The Fermi velocities of 9 crystals of space group P-3m1 were obtained from LDA calculations run in VASP 6.6.1, and the results are tabulated here. The crystal structures had been relaxed with PBE before these calculations. The column of mean atomic mass was derived from the formulas alone.

| crystal | mean Fermi velocity (×10⁵ m/s) | mean atomic mass (u) |
|---|---|---|
| NiPtTe2 | 5.2 | 127.24 |
| InAuSn2 | 9.0 | 137.30 |
| SnP | 4.7 | 74.84 |
| TaMoN2 | 6.1 | 76.23 |
| HfMoN2 | 3.8 | 75.61 |
| HfCrN2 | 2.9 | 64.62 |
| CoNiAs2 | 4.4 | 66.87 |
| HfWN2 | 4.1 | 97.59 |
| AuPdSn2 | 8.7 | 135.20 |

The calculated Fermi velocity was highest for InAuSn2 (9.0 ×10⁵ m/s) and lowest for HfCrN2 (2.9 ×10⁵ m/s). The Fermi velocity tended to follow the mean atomic mass. Crystals whose mean atomic mass was higher generally showed a higher Fermi velocity. The tendency did not hold for HfMoN2 and CoNiAs2. HfMoN2 had a mean atomic mass of 75.61 u and a Fermi velocity of 3.8 ×10⁵ m/s, while CoNiAs2 had 66.87 u and 4.4 ×10⁵ m/s, so the higher mean atomic mass came with the lower Fermi velocity. The values for HfWN2 and SnP did not follow the tendency either. The mean atomic mass was 97.59 u for HfWN2 and 74.84 u for SnP, so it was higher for HfWN2, and yet the Fermi velocity of HfWN2, at 4.1 ×10⁵ m/s, was lower than the 4.7 ×10⁵ m/s of SnP. The series HfCrN2 2.9 ×10⁵ m/s, HfMoN2 3.8 ×10⁵ m/s, HfWN2 4.1 ×10⁵ m/s differed in one element only, taken from successive rows of one group. Each step down gave a higher Fermi velocity.